We calculate the minimum direct gap, density and mean nearest-neighbour distance of 15 crystals of two elements with vdW-DF3-opt2, using Quantum ESPRESSO, and collect the values in the table below. The calculations do not produce the mean atomic mass. It comes directly from the chemical formula.

<table>
<tr><th>crystal</th><th>minimum direct gap (eV)</th><th>density (g/cm³)</th><th>mean atomic mass (u)</th><th>mean nearest-neighbour distance (Å)</th></tr>
<tr><td>HfSe2 (P2_1/c)</td><td>0.9</td><td>8.2</td><td>112.1</td><td>2.6699</td></tr>
<tr><td>MoS2 (P6_3/mmc)</td><td>1.7</td><td>5.0</td><td>53.4</td><td>2.4079</td></tr>
<tr><td>ZnS (wurtzite)</td><td>2.0</td><td>4.1</td><td>48.7</td><td>2.3331</td></tr>
<tr><td>GaN (rock salt)</td><td>2.5</td><td>7.3</td><td>41.9</td><td>2.1222</td></tr>
<tr><td>HfO2 (P2_1/c)</td><td>4.1</td><td>10.1</td><td>70.2</td><td>2.0788</td></tr>
<tr><td>HfO2 (Pca2_1)</td><td>4.6</td><td>10.5</td><td>70.2</td><td>2.0659</td></tr>
<tr><td>BP (wurtzite)</td><td>2.8</td><td>3.0</td><td>20.9</td><td>1.9610</td></tr>
<tr><td>NbO2 (I4_1/a)</td><td>0.6</td><td>5.9</td><td>41.6</td><td>1.9593</td></tr>
<tr><td>Cu2O (Cmcm)</td><td>1.0</td><td>6.1</td><td>47.7</td><td>1.8667</td></tr>
<tr><td>WO3 (P4/nmm)</td><td>0.6</td><td>6.9</td><td>58.0</td><td>1.8311</td></tr>
<tr><td>Cu2O (Fd-3m)</td><td>1.1</td><td>3.2</td><td>47.7</td><td>1.8207</td></tr>
<tr><td>Si3N4 (P6_3/m)</td><td>4.5</td><td>3.1</td><td>20.0</td><td>1.7423</td></tr>
<tr><td>C5Br4 (P2_1/c)</td><td>1.8</td><td>3.4</td><td>42.2</td><td>1.6201</td></tr>
<tr><td>BN (P6_3/mmc)</td><td>4.5</td><td>2.3</td><td>12.4</td><td>1.4502</td></tr>
<tr><td>BN (Fmm2)</td><td>4.5</td><td>2.3</td><td>12.4</td><td>1.4494</td></tr>
</table>

The mean nearest-neighbour distance ranges from 1.4494 Å for BN (Fmm2) to 2.6699 Å for HfSe2. In general, the mean nearest-neighbour distance rises with the mean atomic mass, although not in every case. Counter to this tendency, the mean nearest-neighbour distance of WO3 (1.8311 Å) is smaller than that of GaN (2.1222 Å), even though the mean atomic mass of WO3 is higher (58.0 u vs 41.9 u). Another exception involves Cu2O (Fd-3m) and BP. The mean atomic mass of Cu2O (Fd-3m) is higher than that of BP, at 47.7 u versus 20.9 u, but its mean nearest-neighbour distance of 1.8207 Å is smaller than the 1.9610 Å of BP.